# Crystals that contain phosphorus and their calculated densities of states near the Fermi level

The table below contains 17 crystals that contain phosphorus, together with their densities of states near the Fermi level as calculated in VASP 6.6.1 with r2SCAN. All calculations use crystal structures that had previously been relaxed with PBEsol. The mean atomic mass is not a result of the calculations, but follows directly from the formula.

| crystal | DOS within 0.2 eV of the Fermi level (states/eV per atom) | mean atomic mass (u) |
|---|---|---|
| ScB4P5 (R3m) | 0.29 | 24.3 |
| Al2GaPN4 (I-42m) | 0.12 | 26.3 |
| CaLiNiP2 (I-4m2) | 0.25 | 33.5 |
| CrP (NiAs type) | 0.53 | 41.5 |
| Ga2PN (R-3m) | 0.25 | 46.1 |
| Ga2PN (P3m1) | 0.07 | 46.1 |
| Y2AlP3 (P-6m2) | 0.16 | 49.6 |
| ZnRuP2 (R3m) | 0.67 | 57.1 |
| BaMn2P2 (I4/mmm) | 0.52 | 61.8 |
| NbP (NiAs type) | 0.39 | 61.9 |
| GaSbP2 (P3m1) | 0.36 | 63.4 |
| LaCuPS (P4/nmm) | 0.22 | 66.4 |
| InCd2PO2 (I4/mmm) | 0.08 | 67.1 |
| P2TeSe (R-3m) | 0.44 | 67.1 |
| TaWMoP3 (Amm2) | 0.41 | 92.3 |
| Bi2P2Se3 (R-3m) | 0.24 | 102.4 |
| Hg2PI (R3m) | 0.04 | 139.8 |

Among these crystals, the density of states near the Fermi level of ZnRuP2 is the highest, at 0.67 states/eV per atom. That of Hg2PI is the lowest, at 0.04 states/eV per atom. There is no clear tendency linking the density of states near the Fermi level to the mean atomic mass here. Separating the 3 crystals that contain nitrogen from the rest gives a mean density of states near the Fermi level of 0.15 states/eV per atom for the former and 0.33 states/eV per atom for the latter.